**Elastic constant C33 and elastic constant C13 of crystals that contain nitrogen**

The table below gives the elastic constant C33 and elastic constant C13 of 10 crystals that contain nitrogen, calculated with PBEsol in VASP 6.6.1.

| crystal | C33 (GPa) | C13 (GPa) |
|---|---|---|
| ZnCdNF (P3m1) | 109 | 53.1 |
| Cd3BN3 (P4/mmm) | 175 | 73.5 |
| Cu2AgN (P4/mmm) | 200 | 45.7 |
| Sc2Al3InN6 (P31m) | 274 | 118.2 |
| Ge3N4 (P6_3/m) | 410 | 93.5 |
| Nb2VCN2 (I4/mmm) | 412 | 95.8 |
| ScAlB2N4 (P-42m) | 454 | 167.0 |
| Sc2Al2InN5 (R-3m) | 479 | 95.8 |
| Hf2NbC2N (I4mm) | 590 | 113.9 |
| Zr2NbCN2 (I4mm) | 597 | 106.6 |

- There is a general tendency for the elastic constant C13 to be higher where the elastic constant C33 is higher, although the pattern is not strict.
- An exception is Sc2Al2InN5 compared with Sc2Al3InN6: although the elastic constant C33 of Sc2Al2InN5 is higher (479 GPa against 274 GPa), its elastic constant C13 is lower (95.8 GPa against 118.2 GPa).
- The 3 crystals that contain scandium have a mean elastic constant C13 of 127.0 GPa, against 83.2 GPa for the rest.
- Of the crystals listed, ScAlB2N4 has the highest elastic constant C13, at 167.0 GPa, and Cu2AgN the lowest elastic constant C13, at 45.7 GPa.